Density of states near the Fermi level, defect formation energy and outward shift of the neighbours for a set of point defects in crystals that contain tellurium

I ran LDA calculations in CP2K 2026.2 for 7 point defects in crystals that contain tellurium. The table gives the resulting density of states near the Fermi level, defect formation energy and outward shift of the neighbours for each of them.

| crystal | crystal structure | defect | DOS within 0.4 eV of the Fermi level (states/eV per atom) | defect formation energy (eV) | mean outward shift of neighbours (Å) |
|---|---|---|---|---|---|
| BiSb3Te6 | Cm | Bi-on-Sb antisite (site 2 of 3), cell of 30 atoms | 0.17 | -0.2 | 0.040 |
| GaGe2SbTe5 | P3m1 | Te-on-Ga antisite, cell of 36 atoms | 0.30 | 0.7 | 0.145 |
| NiTe2 | CdI2 type | Te vacancy, cell of 26 atoms | 0.56 | 1.5 | 0.176 |
| TiMoTe4 | P-6m2 | Mo-on-Ti antisite, +1.5% biaxial strain in the (0001) plane, cell of 24 atoms | 0.44 | 1.8 | -0.017 |
| CdPbTe2 | R-3m | Pb-on-Cd antisite, cell of 28 atoms | 0.17 | -0.1 | 0.113 |
| SnTe2 | Fd-3m | Te vacancy, cell of 23 atoms | 0.52 | 0.4 | 0.213 |
| TiMoTe2Se2 | P-6m2 | Te vacancy, cell of 23 atoms | 0.43 | 1.5 | 0.287 |

A higher density of states near the Fermi level tends to come with a higher defect formation energy here, although the pattern is not strict. Not every pair fits. The defect formation energy of the Te vacancy in SnTe2 is lower than that of the Te vacancy in TiMoTe2Se2 (0.4 eV against 1.5 eV), although the density of states near the Fermi level of the Te vacancy in SnTe2 is higher (0.52 states/eV per atom against 0.43 states/eV per atom). I treat the defects as neutral and take the pure elements as the source and sink for exchanged atoms.